Point defects in crystals that contain aluminium: maximum gap near the Fermi level and maximum atomic spin moment

Here the maximum gap near the Fermi level and maximum atomic spin moment of 6 point defects in crystals that contain aluminium are shown. Each value was calculated in Quantum ESPRESSO, with PBEsol as the method. A different method, PBE, had been used to relax the crystal structures before these calculations were made.

```
crystal,crystal structure,defect,max. gap near the Fermi level (eV),max. spin moment of an atom (μB)
Al2AsP,P-4m2,"As vacancy, cell of 31 atoms",0.352,0.04
AlN,wurtzite,"Si-doped, cell of 36 atoms",1.564,0.20
AlGaO3,R32,"Pb-doped, cell of 40 atoms",1.732,0.13
LiAlW2O8,P2,"Al interstitial, cell of 25 atoms",1.758,0.10
Sr4TaAlO8,C2/m,12.5% N,2.303,0.56
Ba2TaAlO6,P4/mmm,"Ta vacancy, cell of 39 atoms",2.731,0.47
```

- It can be seen that maximum gap near the Fermi level and maximum atomic spin moment mostly rise together: the crystals with a larger maximum gap near the Fermi level usually have a larger maximum atomic spin moment.
- The trend does not hold everywhere. Compared with Si-doped AlN, the Al interstitial in LiAlW2O8 has a larger maximum gap near the Fermi level (1.758 eV against 1.564 eV), but its maximum atomic spin moment is smaller (0.10 μB against 0.20 μB).
- The largest maximum atomic spin moment in the table is found for Sr4TaAlO8 with 12.5% N (0.56 μB), and the smallest maximum atomic spin moment for the As vacancy in Al2AsP (0.04 μB).